Below are lattice parameter a, density and band gap for 12 crystals of space group I4/mmm that contain nitrogen. They come from calculations with r2SCAN, carried out in GPAW 26.7.0. The mean atomic mass column comes from the formulas, not from the calculations.

```
crystal  a (Å)  density (g/cm³)  band gap (eV)  mean atomic mass (u)
Li2CN2    3.67            1.521            4.0                  10.8
Li2SiN2   3.71            1.663            1.1                  14.0
Li2GeN2   3.76            2.575            1.4                  22.9
Sr2CaN2   3.82            3.611            0.0                  48.7
Sr2ZnN2   3.86            4.686            1.1                  53.7
YSc2N3    3.30            4.862            0.4                  36.8
Ba2BeN2   4.12            4.996            1.1                  62.3
Ba2ZnN2   4.19            5.384            0.7                  73.6
Ba2CdN2   4.20            5.686            0.6                  83.0
Sc2InN3   3.22            5.777            0.9                  41.1
Sr2HgN2   3.87            6.588            0.5                  80.8
Nb4N3     4.39            8.282            0.0                  59.1
```

Nb4N3 has the largest lattice parameter a here, at 4.39 Å, and Sc2InN3 the smallest, at 3.22 Å. On the whole, the lattice parameter a rises with the mean atomic mass: where the mean atomic mass is higher, the lattice parameter a is mostly larger too. Compare Sc2InN3 and Li2SiN2: mean atomic mass 41.1 u and 14.0 u, lattice parameter a 3.22 Å and 3.71 Å. Here the crystal with the higher mean atomic mass has the smaller lattice parameter a, against the trend.